The formation energies shown below were computed for 12 crystals that contain cadmium using PBE in Quantum ESPRESSO. The column for mean atomic mass is derived from the chemical formula rather than from the calculations.

| crystal | structure | formation energy (eV/atom) | mean atomic mass (u) |
|---|---|---|---|
| CdPtPb | P-42m | -0.20 | 172 |
| CdAu2Pt2Ge | P-6m2 | -0.10 | 162 |
| Cd6SnTe6Se | Cm | -0.32 | 117 |
| CsCdBr3 | P6_3/mmc | -1.37 | 97 |
| Zn2CdHgSe4 | P-42m | -0.54 | 95 |
| Mg4CdTe5 | R3m | -0.79 | 85 |
| Cd3SeS2 | P3m1 | -0.64 | 80 |
| Y4CdAs4S | R3m | -0.96 | 80 |
| ZrCdO3 | R32 | -2.41 | 50 |
| Zn2CdO3 | P3m1 | -1.23 | 49 |
| MgZn2CdO4 | P-42m | -1.58 | 41 |
| Cd2SeSO8 | Amm2 | -1.09 | 39 |

In most cases, a crystal with a higher mean atomic mass than another also has a higher formation energy. Not every pair follows this pattern. Although CsCdBr3 has a higher mean atomic mass than Cd3SeS2, 97 u versus 80 u, its formation energy of -1.37 eV/atom is lower than that of Cd3SeS2, which is -0.64 eV/atom.